Calculations with RPBE in SIESTA give the mean nearest-neighbour distance, formation energy and density of states near the Fermi level of the 10 crystals that contain vanadium listed here.

```
crystal           mean nearest-neighbour distance (Å)  formation energy (eV/atom)  DOS within 0.2 eV of the Fermi level (states/eV per atom)
VO2 (P4_2/mnm)                                 1.9350                      -2.391                                                       0.53
V2O5 (I4/mmm)                                  1.8007                      -2.059                                                       0.31
VMnO4 (Cmmm)                                   1.9240                      -1.960                                                       0.33
HfTiVN3 (P3m1)                                 2.1558                      -1.502                                                       0.53
Ti2Ta2VN5 (I4mm)                               2.1168                      -1.330                                                       0.52
Nb2VN3 (P-6m2)                                 2.1833                      -1.145                                                       0.14
VN (rock salt)                                 2.0762                      -1.001                                                       0.88
TaVN (P4/nmm)                                  2.1501                      -0.877                                                       0.46
ZrV3Si4 (Pm)                                   2.4850                      -0.463                                                       0.80
V2SiGe3 (Amm2)                                 2.6547                      -0.114                                                       0.46
```

The highest formation energy in the table belongs to V2SiGe3 (-0.114 eV/atom), the lowest to VO2 (-2.391 eV/atom). On the whole, the mean nearest-neighbour distance and the formation energy rise together: where the mean nearest-neighbour distance is larger, the formation energy is mostly higher too. One counterexample is HfTiVN3, whose mean nearest-neighbour distance of 2.1558 Å is larger than that of VN (2.0762 Å), although its formation energy, -1.502 eV/atom, is lower than the -1.001 eV/atom of VN.